# A table of crystals of space group Fmm2 with their estimated Vickers hardness and volume per atom

Here are 8 crystals of space group Fmm2 together with their estimated Vickers hardness and volume per atom. These values are calculated, not measured: the method is PBEsol, and the program is the unnamed code.

```
crystal       estimated Vickers hardness (GPa)  volume per atom (Å³)
Si3Ge4SnC8                                22.8                  11.7
SiGe4Sn3C8                                18.6                  13.1
AlB3As2P2                                 14.3                  14.6
Al3BAs2P2                                  8.1                  19.0
AlGaIn2As2P2                               5.4                  24.0
Si3Sn                                      5.3                  24.5
Si2GeSn                                    4.8                  25.3
Ge3Sn                                      4.1                  27.1
```

Ordering the table by volume per atom turns the order by estimated Vickers hardness completely upside down. The volume per atom ranges from 11.7 Å³ for Si3Ge4SnC8 up to 27.1 Å³ for Ge3Sn.